**Density, volume per atom and formation energy for a set of crystals of space group Cmmm that contain ruthenium**

For 6 crystals of space group Cmmm that contain ruthenium, density, volume per atom and formation energy were computed with UPET at the PET-OMat-S level and are collected below.

| crystal | density (g/cm³) | volume per atom (Å³) | formation energy (eV/atom) |
|---|---|---|---|
| IrRu | 16.603 | 14.667 | 0.43 |
| Ag3Ru | 10.531 | 16.740 | 0.34 |
| NbRu | 9.990 | 16.121 | -0.05 |
| FeRu | 9.868 | 13.203 | 0.27 |
| PtRuS4 | 6.436 | 18.248 | -0.13 |
| TiRuS4 | 4.103 | 18.698 | -0.66 |

In general, formation energy falls as volume per atom rises in this set. This does not hold for IrRu and FeRu: IrRu has the larger volume per atom (14.667 Å³ against 13.203 Å³), but its formation energy is higher (0.43 eV/atom against 0.27 eV/atom). The largest volume per atom in the table belongs to TiRuS4 (18.698 Å³), the smallest to FeRu (13.203 Å³).